The density, band gap and mean nearest-neighbour distance given below for 9 crystals that contain zinc come from calculations with SCAN in GPAW.

\begin{tabular}{lrrr}
\hline
crystal & density (g/cm³) & band gap (eV) & mean nearest-neighbour distance (Å) \\
\hline
Li3Zn (Fm-3m) & 2.203 & 0.0 & 2.7634 \\
MgZnSe2 (R-3m) & 5.251 & 0.8 & 2.6796 \\
ZnTe (P6\_222) & 6.327 & 0.8 & 2.6699 \\
LiZn2Pt (Heusler) & 10.344 & 0.0 & 2.5888 \\
ZnSe (P6\_222) & 5.880 & 1.2 & 2.4849 \\
ZnCr2Se4 (spinel) & 5.562 & 0.6 & 2.4690 \\
Zn4Te2SeS (P-42m) & 5.362 & 1.4 & 2.4483 \\
CdZnS2 (P-4m2) & 4.557 & 1.9 & 2.3880 \\
MgZn2CdO4 (Pm) & 5.397 & 1.2 & 1.9830 \\
\hline
\end{tabular}

There is a general tendency for the band gap to be smaller where the mean nearest-neighbour distance is larger. A counterexample is MgZnSe2, whose mean nearest-neighbour distance (2.6796 Å) is larger than that of LiZn2Pt (2.5888 Å) but whose band gap (0.8 eV) is larger than the value for LiZn2Pt (0.0 eV).

The mean nearest-neighbour distance is largest for Li3Zn (2.7634 Å) and smallest for MgZn2CdO4 (1.9830 Å). ZnCr2Se4 and Zn4Te2SeS have nearly the same mean nearest-neighbour distance (2.4690 Å and 2.4483 Å), yet their band gap differs clearly, 0.6 eV against 1.4 eV.